The table below lists the work function and density of states near the Fermi level of 17 films with (110) faces, calculated with PBEsol in VASP. These calculations were performed on structures relaxed earlier with PBE.

\begin{tabular}{lrrrr}
\hline
crystal & crystal structure & film & work function (eV) & DOS within 0.2 eV of the Fermi level (states/eV per atom) \\
\hline
Ti2CN(110) & P4/mmm & 4.3 Å & 3.393 & 0.372 \\
Ni2Si(110) & antifluorite & 5.6 Å & 4.792 & 0.387 \\
RuSi(110) & CsCl type & 8.3 Å & 4.985 & 0.436 \\
NiSiGe(110) & half-Heusler & 4.0 Å & 4.649 & 0.438 \\
MgIn(110) & P4/mmm & 11.6 Å & 3.978 & 0.491 \\
AlNi(110) & CsCl type & 16.4 Å & 4.844 & 0.494 \\
ZnNi(110) & P4/mmm & 7.7 Å & 4.578 & 0.523 \\
NbN(110) & zinc blende & 11.8 Å & 4.370 & 0.543 \\
TaMo(110) & – & 9 Å, Ta at the surface & 4.868 & 0.679 \\
FeCo(110) & CsCl type & 8.0 Å & 4.944 & 0.723 \\
MoSiGe(110) & I4mm & 7.0 Å & 4.312 & 0.741 \\
LaPtGe(110) & I4\_1md & 7.6 Å & 3.611 & 0.744 \\
MnAl2Ni(110) & P4/mmm & 5.9 Å & 4.734 & 0.803 \\
MoGe2(110) & I4/mmm & 4.7 Å & 4.515 & 1.036 \\
Ta(110) & bcc & 18.8 Å & 4.832 & 1.358 \\
Nb(110) & bcc & 14.0 Å & 4.606 & 1.415 \\
Ta2Nb3(110) & – & 12 Å, Ta at the surface & 4.824 & 1.559 \\
\hline
\end{tabular}

The density of states near the Fermi level ranges from 0.372 states/eV per atom for Ti2CN(110) to 1.559 states/eV per atom for Ta2Nb3(110). A comparison of the work function with the density of states near the Fermi level reveals no clear trend for the crystals listed.

Although AlNi(110) and Ta(110) have nearly the same work function (4.844 eV and 4.832 eV), their density of states near the Fermi level differs markedly (0.494 states/eV per atom and 1.358 states/eV per atom). The 3 crystals that contain tantalum have a mean density of states near the Fermi level of 1.199 states/eV per atom, compared with 0.653 states/eV per atom for the remainder.